The table lists the elastic constant C13, elastic constant C11, basal-plane lattice thermal conductivity at 300 K and elastic constant C33 of 16 crystals that contain phosphorus, calculated with PET-OMat-S in UPET.

| crystal | structure | C13 (GPa) | C11 (GPa) | basal-plane lattice thermal conductivity at 300 K (W/(m K)) | C33 (GPa) |
|---|---|---|---|---|---|
| Ba2PBr | R-3m | 15.3 | 50 | 1.9 | 36.5 |
| LiBeP | P4/nmm | 20.8 | 165 | 10.2 | 114.8 |
| SrMg2AsP | P3m1 | 26.6 | 100 | 5.4 | 87.1 |
| CaMg2P2 | P-3m1 | 27.9 | 115 | 6.9 | 94.3 |
| In6SbP5 | P3m1 | 29.3 | 87 | 10.4 | 105.6 |
| LiBePS4 | I-4 | 30.2 | 64 | 7.0 | 49.9 |
| Ga6SbP5 | P3m1 | 30.3 | 121 | 20.7 | 149.5 |
| Al4SbAs2P | R3m | 33.9 | 114 | 32.6 | 130.6 |
| Al7As6P | R3m | 34.0 | 131 | 52.1 | 139.8 |
| GaAlP2 | P3m1 | 34.5 | 148 | 51.2 | 172.7 |
| Al6SbP5 | P3m1 | 36.7 | 128 | 35.5 | 156.0 |
| In3SbP2 | I-4m2 | 38.6 | 86 | 12.3 | 68.5 |
| AlP | wurtzite | 39.0 | 151 | 82.0 | 171.6 |
| Al2SbP | P-4m2 | 45.4 | 120 | 36.3 | 97.1 |
| AlIn2AsP2 | I-4m2 | 47.2 | 114 | 20.4 | 88.5 |
| Ga2InP3 | I-4m2 | 51.3 | 129 | 49.7 | 109.0 |

The basal-plane lattice thermal conductivity at 300 K ranges from 1.9 W/(m K) for Ba2PBr to 82.0 W/(m K) for AlP. In most cases the elastic constant C33 is higher where the basal-plane lattice thermal conductivity at 300 K is higher. Compared with Ga6SbP5, Ga2InP3 has a higher basal-plane lattice thermal conductivity at 300 K (49.7 W/(m K) against 20.7 W/(m K)), while its elastic constant C33 is lower (109.0 GPa against 149.5 GPa). Along the series Al6SbP5 35.5 W/(m K), Ga6SbP5 20.7 W/(m K), In6SbP5 10.4 W/(m K), the basal-plane lattice thermal conductivity at 300 K decreases at each step down the group.